For 11 sheets that contain bismuth I computed the band gap and ionisation energy using rVV10 as implemented in the unnamed code. The values are collected below.

```
crystal               form  band gap (eV)  ionisation energy (eV)
Bi4Sb2Te8S    single layer          0.699                    5.38
Bi4Sb2Te9     single layer          0.744                    5.36
BiSb5Te6Se3   single layer          0.647                    5.26
InBiI2Br4         2 layers          1.963                    6.72
GeBiTe3           3 layers          0.289                    5.12
Bi4Se3S3      single layer          1.003                    5.49
SiBiTe3           3 layers          0.753                    5.11
In2Bi2Sb2Te9  single layer          0.395                    5.34
Bi2Se3            2 layers          0.884                    5.49
GeSnBi4Te8        2 layers          0.552                    5.11
Bi5SbTe9          2 layers          0.457                    5.18
```

On the whole, the ionisation energy is higher where the band gap is larger. Compare SiBiTe3 with In2Bi2Sb2Te9: the first has the larger band gap (0.753 eV against 0.395 eV) and still the lower ionisation energy (5.11 eV against 5.34 eV).